Using SIESTA at the PW91 level, the mean nearest-neighbour distance, band gap and surface energy were worked out for 7 films with (10-10) faces, as the table shows.

<table>
<tr><th>crystal</th><th>crystal structure</th><th>film</th><th>mean nearest-neighbour distance (Å)</th><th>band gap (eV)</th><th>surface energy (J/m²)</th></tr>
<tr><td>BaNaP(10-10)</td><td>P-62m</td><td>13.6 Å</td><td>3.065</td><td>0.838</td><td>0.66</td></tr>
<tr><td>KAgBr2(10-10)</td><td>P-3m1</td><td>3.7 Å</td><td>2.938</td><td>2.620</td><td>0.15</td></tr>
<tr><td>LiAg(10-10)</td><td>NiAs type</td><td>7.6 Å</td><td>2.724</td><td>0.000</td><td>0.77</td></tr>
<tr><td>HfSi(10-10)</td><td>NiAs type</td><td>9.6 Å</td><td>2.677</td><td>0.000</td><td>1.40</td></tr>
<tr><td>Rb2SnF6(10-10)</td><td>P-3m1</td><td>10.7 Å</td><td>2.225</td><td>4.866</td><td>0.22</td></tr>
<tr><td>ZnO(10-10)</td><td>wurtzite</td><td>8.5 Å</td><td>1.933</td><td>1.240</td><td>1.06</td></tr>
<tr><td>CuRhO2(10-10)</td><td>R-3m</td><td>3.6 Å</td><td>1.852</td><td>0.000</td><td>1.15</td></tr>
</table>

No crystal in the table exceeded the surface energy of HfSi(10-10), which came to 1.40 J/m², and none fell below the 0.15 J/m² of KAgBr2(10-10). The band gap and the surface energy tended to move in opposite directions in this table. A counterexample came from Rb2SnF6(10-10) and KAgBr2(10-10): with 4.866 eV the band gap of Rb2SnF6(10-10) was larger than the 2.620 eV of KAgBr2(10-10), but its surface energy of 0.22 J/m² was higher than 0.15 J/m².